I calculated the bulk modulus, Debye temperature and elastic constant C11 of 15 crystals of three elements with PET-MAD-S 1.6, using UPET 0.3.1, and the table lists the results.

```
crystal     structure  bulk modulus (GPa)  elastic Debye temperature (K)  C11 (GPa)
La3YC           Pm-3m                35.8                            193      71.33
Li8TiO6        P6_3cm                81.5                            774     151.31
GaInO3       P6_3/mmc               191.6                            526     294.97
TiPdSn   half-Heusler               119.4                            321     175.51
InIrAs   half-Heusler               127.6                            150     155.29
RuMoGe          P-6m2               199.9                            386     344.31
CuPt2W         P4/mmm               211.5                            334     370.49
HfZnP2            R3m                70.1                            212     110.81
Mg3Se2S         P-3m1                69.8                            440     134.81
LiAgCl2          R-3m                39.1                            237      54.85
Cu2AgPt        I4/mmm               153.4                            265     221.28
Ta2WN3          P-6m2               280.3                            508     513.33
Ga5InN6        P4/mmm               233.3                            642     451.57
Al5RhW2        P4/mmm               165.8                            415     252.52
GeSnS2           R-3m                56.5                            309      96.55
```

On the whole, the bulk modulus is higher where the elastic constant C11 is higher. The tendency does not hold for La3YC and LiAgCl2: with 71.33 GPa the elastic constant C11 of La3YC is higher than the 54.85 GPa of LiAgCl2, while the bulk modulus of La3YC, 35.8 GPa, is lower than that of LiAgCl2, 39.1 GPa. I compared the 3 crystals that contain tungsten with the remainder. Their mean elastic constant C11 is 378.78 GPa, that of the others 188.55 GPa. Of the crystals listed, Ta2WN3 has the highest elastic constant C11, 513.33 GPa, and LiAgCl2 the lowest, 54.85 GPa.